For 8 crystals of space group R-3m, the table gives volume per atom, formation energy and density of states near the Fermi level. The values come from r2SCAN calculations that I run in the unnamed plane-wave code.

| crystal | volume per atom (Å³) | formation energy (eV/atom) | DOS within 0.2 eV of the Fermi level (states/eV per atom) |
|---|---|---|---|
| Al2CuB6 | 8.4 | 0.05 | 0.145 |
| Cd2TeSe | 25.5 | −0.51 | 0.244 |
| Zr3Hf2N5 | 11.9 | −1.92 | 0.311 |
| Zr2AlRh4Bi | 17.1 | −0.80 | 0.367 |
| Ta2Nb3N5 | 10.7 | −1.06 | 0.396 |
| Sc2Ni3S2 | 15.0 | −0.86 | 0.420 |
| Y4CdAgHg2 | 25.1 | −0.50 | 0.613 |
| Nb2Co3Mo | 13.6 | 0.02 | 1.006 |

Of all the crystals here, Nb2Co3Mo comes out with the highest density of states near the Fermi level (1.006 states/eV per atom), while Al2CuB6 has the lowest (0.145 states/eV per atom). I see no clear relation between the density of states near the Fermi level and the volume per atom in this table.